For this table we took 12 crystals of four elements and ran PBEsol calculations in the unnamed plane-wave code to get their effective hole mass, Young's modulus and transverse speed of sound.

```
crystal              hole mass (mₑ)  Young's modulus (GPa)  transverse speed of sound (km/s)
Li2TaNbO6 (P4/m)              1.726                  253.1                              4.27
MgZn3Te2Se2 (P3m1)            0.268                   53.8                              2.01
YSc2In2N5 (P1)                0.809                  273.0                              4.11
MgPb3Te2Se2 (R3m)             0.145                   65.2                              1.83
ZrHfTi2O8 (Pm)                4.151                   59.6                              2.50
Mg3Be2CdTe6 (Cm)              0.402                   44.5                              1.91
BaMgSO (Cmcm)                 0.748                   88.2                              2.83
ZrTi3Ni4Ge4 (P-43m)           0.805                  225.3                              3.58
Mg2Si2AsP3 (C2)               0.308                   80.1                              3.39
NaYSeS (Cm)                   0.500                   71.0                              2.70
Mg2ZnHgS4 (I-42m)             0.436                   55.5                              2.23
NaIn3Ag2S6 (C2/m)             0.431                   70.5                              2.20
```

Looking down the effective hole mass column, ZrHfTi2O8 came out on top with 4.151 mₑ, while MgPb3Te2Se2 was at the other end with 0.145 mₑ. There was a rough trend: a higher transverse speed of sound tended to come with a larger effective hole mass. Take ZrTi3Ni4Ge4 and ZrHfTi2O8. ZrTi3Ni4Ge4 had a higher transverse speed of sound (3.58 km/s vs. 2.50 km/s) but a smaller effective hole mass (0.805 mₑ vs. 4.151 mₑ), which went against the trend. We saw the same thing again with Mg2Si2AsP3 and Mg2ZnHgS4. Of the two, Mg2Si2AsP3 had the higher transverse speed of sound (3.39 km/s versus 2.23 km/s), and still it had the smaller effective hole mass, 0.308 mₑ versus 0.436 mₑ. The 3 crystals that contain oxygen had a mean effective hole mass of 2.208 mₑ, compared with 0.456 mₑ for the others.